Distance to the site's neighbours and substitution energy for a set of point defects in crystals that contain tin

Using r2SCAN as implemented in the unnamed code, the distance to the site's neighbours and substitution energy of 15 point defects in crystals that contain tin were calculated. The results are shown below.

\begin{tabular}{lrrrr}
\hline
crystal & crystal structure & defect & mean distance to neighbours (Å) & substitution energy (eV) \\
\hline
BeSnAs2 & I-42d & Si-doped, cell of 32 atoms & 2.41 & 0.1 \\
Cu2ZnSnS4 & I-42m & Ti-doped, cell of 40 atoms & 2.31 & -2.7 \\
Pd9Sn2Bi & P4/mmm & Zn-doped, cell of 24 atoms & 2.79 & 0.4 \\
CaLiSn & P-6m2 & Cd-doped, cell of 36 atoms & 2.87 & -0.2 \\
Mo3Sn & Pm-3n & Ga-doped, cell of 32 atoms & 2.78 & -1.0 \\
Ge3SnC4 & Pm & Ga-doped, cell of 32 atoms & 2.04 & -0.4 \\
Sn3Se5S & – & P-doped, sheet, cell of 27 atoms & 2.62 & 2.2 \\
Cu2HgSnTe4 & I-42m & Na-doped, cell of 32 atoms & 2.93 & -0.9 \\
ZnIn2SnAs4 & I-42m & Au-doped, cell of 32 atoms & 2.53 & 1.3 \\
SnC & P6\_3mc & B-doped, cell of 48 atoms & 2.21 & 0.4 \\
AuSn & NiAs type & Fe-doped, cell of 32 atoms & 2.76 & 0.8 \\
MoSiSn & P3\_212 & Al-doped, cell of 27 atoms & 2.70 & -1.6 \\
Cu2ZnSnSe4 & I-42m & Li-doped, cell of 40 atoms & 2.49 & -1.8 \\
Ge3Sn & Pmn2\_1 & As-doped, cell of 32 atoms & 2.54 & 0.3 \\
Au5Sn & R32 & Mo-doped, cell of 24 atoms & 2.88 & 1.7 \\
\hline
\end{tabular}

In this table, the substitution energy and the distance to the site's neighbours show no clear relation to each other. Among these crystals, P-doped Sn3Se5S has the highest substitution energy, at 2.2 eV, and Ti-doped Cu2ZnSnS4 the lowest, at -2.7 eV.